Table: lattice parameter b and lattice parameter c, crystals of space group Imma that contain zinc

Calculated lattice parameter b and lattice parameter c for 6 crystals of space group Imma that contain zinc (PBE, GPAW 26.7.0).

```
crystal   b (Å)   c (Å)
MgZnSiO4   5.85  8.2038
MgZnGeO4   5.98  8.4060
ZrVZn      5.40  7.6559
ZnCuAu     5.72  7.0698
Mn2ZnO4    5.97  8.7124
BaZn2      7.76  9.6734
```

Most crystals with a larger lattice parameter c have a larger lattice parameter b too, but the trend is not strict. Against the trend, ZrVZn has a lattice parameter b of 5.40 Å, smaller than the 5.72 Å of ZnCuAu, even though its lattice parameter c of 7.6559 Å is larger than the 7.0698 Å of ZnCuAu. Of all entries, BaZn2 shows the largest lattice parameter c (9.6734 Å) and ZnCuAu the smallest (7.0698 Å).